# Calculated outward shift of the neighbours, maximum shift of a host atom and gap between filled and empty levels for point defects in crystals that contain platinum

The outward shift of the neighbours, maximum shift of a host atom and gap between filled and empty levels below were calculated for 8 point defects in crystals that contain platinum with r2SCAN+rVV10, using the unnamed code.

```
crystal     crystal structure                                            defect  mean outward shift of neighbours (Å)  max. shift of a host atom (Å)  gap between filled and empty levels (eV)
PtSn2Se3S3                 Cm  Se-on-S antisite (site 2 of 3), cell of 36 atoms                                  0.02                          0.025                                       1.2
PdPtTe4                P2_1/c                      Pd vacancy, cell of 23 atoms                                 -0.01                          0.071                                       0.0
YPtBi            half-Heusler                       Y vacancy, cell of 23 atoms                                  0.07                          0.105                                       0.0
ZrPtTeS3                 P3m1                      Te vacancy, cell of 23 atoms                                  0.01                          0.138                                       0.1
Na2PtC2                 P-3m1                       C vacancy, cell of 29 atoms                                 -0.28                          0.277                                       0.3
PtSn3Se8                P-3m1        Se vacancy (site 4 of 4), cell of 35 atoms                                  0.06                          0.615                                       0.3
PtSnS4                   P2/m                      Sn vacancy, cell of 23 atoms                                 -0.04                          0.684                                       0.1
HfPtSn2S8                P3m1  Sn-on-S antisite (site 7 of 8), cell of 36 atoms                                  0.09                          0.718                                       0.1
```

The outward shift of the neighbours says little about the gap between filled and empty levels in this set of crystals. At 0.09 Å, the outward shift of the neighbours of the Sn-on-S antisite in HfPtSn2S8 is the largest in the table. At -0.28 Å, that of the C vacancy in Na2PtC2 is the smallest.